Formation energies for a set of crystals that contain silicon

Listed below are 18 crystals that contain silicon together with their formation energies, as calculated in Quantum ESPRESSO at the PBEsol level. The mean atomic mass in the table is not a calculated result. It follows directly from the chemical formula.

\begin{tabular}{lrrr}
\hline
crystal & structure & formation energy (eV/atom) & mean atomic mass (u) \\
\hline
HfTaSi2 & Immm & -0.4221 & 103.9 \\
ZrHf3Si4Se4 & I4mm & -1.1090 & 87.9 \\
Pd5Ru2Si2Ge2 & P3m1 & -0.3606 & 85.1 \\
Pd2Si & Pnnm & -0.4768 & 80.3 \\
MoSiGe & I4mm & -0.3977 & 65.6 \\
CoNi5Ir2Si8 & Pm & -0.6207 & 60.1 \\
TiPtSi4 & R-3m & -0.4245 & 59.2 \\
Si2Sn & Cm & 0.1383 & 58.3 \\
Fe6Si3Ge2Sn & P3m1 & -0.2577 & 56.9 \\
Si4GeSn & Cm & 0.0607 & 50.6 \\
Co3PtSi8 & Cmmm & -0.5531 & 49.7 \\
PdSiC & half-Heusler & 1.0880 & 48.8 \\
Si3GeSnC3 & Cm & 0.4505 & 39.0 \\
Ti3CoSi8 & Pm-3m & -0.1901 & 35.6 \\
Si5SnC2 & Amm2 & 0.3540 & 35.4 \\
HfSi3O8 & C222 & -2.8198 & 32.6 \\
ZrSi3Ge2N8 & Pm & -0.8334 & 30.9 \\
Si2GeC3 & P6\_3mc & -0.0543 & 27.5 \\
\hline
\end{tabular}

Knowing the mean atomic mass of a crystal here tells us little about its formation energy. Of the crystals in the table, 3 contain hafnium. Their formation energy averages -1.4503 eV/atom, against -0.1385 eV/atom for the others.